A worked example: minimum direct gaps in crystals that contain indium

We calculated the minimum direct gaps of 9 crystals that contain indium with PBE+D4, running the calculations in VASP. The table gathers the results. The geometry of each crystal comes from an earlier relaxation with PBE+D3(BJ), a separate method. The mean atomic mass is listed for convenience. It is taken from the formula, not from the calculations.

| crystal | structure | mean atomic mass (u) | minimum direct gap (eV) |
|---|---|---|---|
| In8Te2Se3S3 | P3m1 | 94.18 | 0.15 |
| Ga3InTe4 | P3m1 | 104.30 | 0.25 |
| In6TeSe2S3 | Cm | 89.22 | 0.39 |
| Ga5In3TeSe7 | Cm | 85.84 | 0.46 |
| In3Se2S | Cm | 89.08 | 0.47 |
| In2SeS | P3m1 | 85.17 | 0.52 |
| Ga6In6TeSe9S2 | P31m | 83.74 | 0.55 |
| Ga3InSe3S | P3m1 | 74.12 | 0.57 |
| InS | P-6m2 | 73.44 | 0.77 |

For minimum direct gap, the table runs from 0.15 eV for In8Te2Se3S3 up to 0.77 eV for InS. As a rough rule, crystals with a higher mean atomic mass tend to have a smaller minimum direct gap. The trend breaks for Ga3InTe4 and In8Te2Se3S3: Ga3InTe4 has a higher mean atomic mass (104.30 u, against 94.18 u for In8Te2Se3S3), but the minimum direct gap of Ga3InTe4 is larger, at 0.25 eV against 0.15 eV. A mean minimum direct gap of 0.36 eV for the 5 crystals that contain tellurium stands against 0.58 eV for all the others.